### Calculated electron affinity, ionisation energy and minimum direct gap of films that contain selenium

The table summarizes HSE06@PBE results from GPAW 26.7.0 for the electron affinity, ionisation energy and minimum direct gap of 11 films that contain selenium. The geometries were taken from an earlier relaxation carried out with PBE.

| crystal | crystal structure | film | electron affinity (eV) | ionisation energy (eV) | minimum direct gap (eV) |
|---|---|---|---|---|---|
| PbSe(001) | rock salt | 18.6 Å | 3.559 | 4.780 | 1.22 |
| Pb2SeS(110) | P4/mmm | 9.2 Å | 3.522 | 4.775 | 1.25 |
| Pb3SeS2(110) | I4/mmm | 9.1 Å | 3.462 | 4.827 | 1.36 |
| In2SeS(100) | Pmn2_1 | 6.1 Å | 4.522 | 5.904 | 1.38 |
| Bi2Se3(001) | Pnma | 5.7 Å | 4.396 | 5.572 | 1.44 |
| BiSbSe3(100) | Pnma | 17.4 Å | 4.225 | 5.656 | 1.59 |
| BaPbSeS(11-20) | R3m | 6.8 Å | 2.684 | 4.508 | 1.82 |
| Cd2SeS(11-20) | R3m | 6.4 Å | 4.005 | 6.380 | 2.38 |
| Zn2CdSe3(11-20) | P3m1 | 8.3 Å | 3.925 | 6.384 | 2.46 |
| BaAg2SnSe4(001) | I222 | 4.3 Å | 3.788 | 6.288 | 2.57 |
| Zn3Se2S(11-20) | P3m1 | 8.0 Å | 3.578 | 6.570 | 2.99 |

The ionisation energy spans from 4.508 eV for BaPbSeS(11-20) up to 6.570 eV for Zn3Se2S(11-20). Broadly, crystals with a larger minimum direct gap also tend to have a higher ionisation energy. Still, there are departures from the trend, such as BaPbSeS(11-20) and Pb3SeS2(110). Here BaPbSeS(11-20) has the larger minimum direct gap, at 1.82 eV against 1.36 eV, while its ionisation energy is lower, at 4.508 eV against 4.827 eV. A close match in minimum direct gap does not guarantee a similar ionisation energy. For Pb3SeS2(110) and In2SeS(100), the minimum direct gap is 1.36 eV and 1.38 eV, while the ionisation energy is 4.827 eV and 5.904 eV. Splitting the table helps here: the 4 crystals that contain lead average 4.723 eV in ionisation energy, the remaining ones 6.108 eV.